# Computed minimum direct gap, ionisation energy and electron affinity of films with (11-20) faces

The table lists 9 films with (11-20) faces. For each, the minimum direct gap, ionisation energy and electron affinity come from PBE0@PBE calculations run in GPAW 26.7.0. These values rest on structures relaxed with PBE.

<table>
<tr><th>crystal</th><th>crystal structure</th><th>film</th><th>minimum direct gap (eV)</th><th>ionisation energy (eV)</th><th>electron affinity (eV)</th></tr>
<tr><td>TaGaC2(11-20)</td><td>R3m</td><td>5.2 Å</td><td>2.15</td><td>4.642</td><td>3.211</td></tr>
<tr><td>SiC(11-20)</td><td>wurtzite</td><td>4.6 Å, H-capped</td><td>5.44</td><td>6.522</td><td>1.106</td></tr>
<tr><td>CdTe(11-20)</td><td>wurtzite</td><td>11.7 Å</td><td>2.72</td><td>6.196</td><td>3.477</td></tr>
<tr><td>SrPbCl4(11-20)</td><td>R-3m</td><td>7.5 Å</td><td>5.55</td><td>7.653</td><td>2.131</td></tr>
<tr><td>BeCdTeSe(11-20)</td><td>P3m1</td><td>12.5 Å</td><td>2.99</td><td>6.340</td><td>3.355</td></tr>
<tr><td>GaAlSb2(11-20)</td><td>R3m</td><td>4.4 Å</td><td>2.59</td><td>5.650</td><td>3.247</td></tr>
<tr><td>AlP(11-20)</td><td>wurtzite</td><td>15.5 Å</td><td>3.29</td><td>6.510</td><td>3.219</td></tr>
<tr><td>CaCd2As2(11-20)</td><td>P-3m1</td><td>6.7 Å</td><td>1.34</td><td>5.052</td><td>3.712</td></tr>
<tr><td>AlGaO3(11-20)</td><td>R-3</td><td>9.9 Å</td><td>4.68</td><td>8.815</td><td>4.137</td></tr>
</table>

AlGaO3(11-20) has the highest ionisation energy in the table (8.815 eV). The lowest ionisation energy belongs to TaGaC2(11-20) (4.642 eV). There is a tendency for the ionisation energy to be higher in crystals whose minimum direct gap is larger. Not every pair follows the tendency. TaGaC2(11-20) has a larger minimum direct gap than CaCd2As2(11-20) (2.15 eV against 1.34 eV), yet its ionisation energy of 4.642 eV is lower than the 5.052 eV of CaCd2As2(11-20).